### Table of lattice parameter a, density and band gap for crystals of space group Fd-3m that contain aluminium

The table below lists the lattice parameter a, density and band gap of 6 crystals of space group Fd-3m that contain aluminium, calculated with LDA in SIESTA 5.4.2. The column with the mean atomic mass is derived from the formula, not from the calculated results.

\begin{tabular}{lrrrr}
\hline
crystal & a (Å) & mean atomic mass (u) & density (g/cm³) & band gap (eV) \\
\hline
AlAg & 6.38 & 67.43 & 6.887 & 0.000 \\
AlCd & 6.72 & 69.70 & 6.111 & 0.000 \\
CsAlO2 & 8.03 & 47.97 & 4.922 & 4.633 \\
RbAlO2 & 7.96 & 36.11 & 3.807 & 3.445 \\
KAlO2 & 7.92 & 24.52 & 2.620 & 2.940 \\
LiAl & 6.26 & 16.96 & 1.835 & 0.000 \\
\hline
\end{tabular}

A steady increase in band gap is seen when one element is replaced by the next one down its group: KAlO2 2.940 eV, RbAlO2 3.445 eV, CsAlO2 4.633 eV. A larger lattice parameter a mostly goes together with a larger band gap in this table. Of the crystals listed, 3 contain oxygen. Their mean band gap is 3.673 eV, against 0.000 eV for the remainder. As LDA typically underestimates volumes slightly, the calculated densities are expected to be slightly too high.